For 15 crystals of space group P4/mmm, the table shows the volume per atom and net spin moment per atom outside the frozen 4f shells. These were obtained from PBE+U calculations in VASP. The mean atomic mass is not a result of the calculations. It follows from the formula.

```
crystal,volume per atom (Å³),mean atomic mass (u),"net moment per atom, without frozen 4f (μB)"
Ba2NdFe3O8,13.7,51,0.000
Sm4EuZn3Be2,23.6,97,0.707
SmEuB4C8,10.2,32,0.497
Gd4Tb5Mg5Au4,26.6,130,1.687
SmGdNi4B4,12.4,59,0.795
BaPrMn2O6,12.3,48,0.700
Sr2NdNi3O8,12.5,45,0.214
NdHoNi2O6,10.8,52,0.200
BaSmNi2O5,13.2,54,0.333
Pr3GdCo8P8,15.2,65,0.655
SrHoNi2O5,12.3,50,0.000
Sr2SmFe3O8,13.1,44,0.000
Sr2PrCr3O8,13.2,43,0.000
SmGdB12,9.9,31,0.000
EuTmB12,10.0,32,0.000
```

- The 4 crystals that contain gadolinium have a mean net spin moment per atom outside the frozen 4f shells of 0.784 μB. For the others, the mean is 0.241 μB.
- Crystals with a higher mean atomic mass mostly have a larger net spin moment per atom outside the frozen 4f shells as well. There are exceptions.
- Ba2NdFe3O8 and SmEuB4C8 go against this tendency. The mean atomic mass of Ba2NdFe3O8 is higher, 51 u against 32 u. Yet its net spin moment per atom outside the frozen 4f shells is smaller, 0.000 μB against 0.497 μB.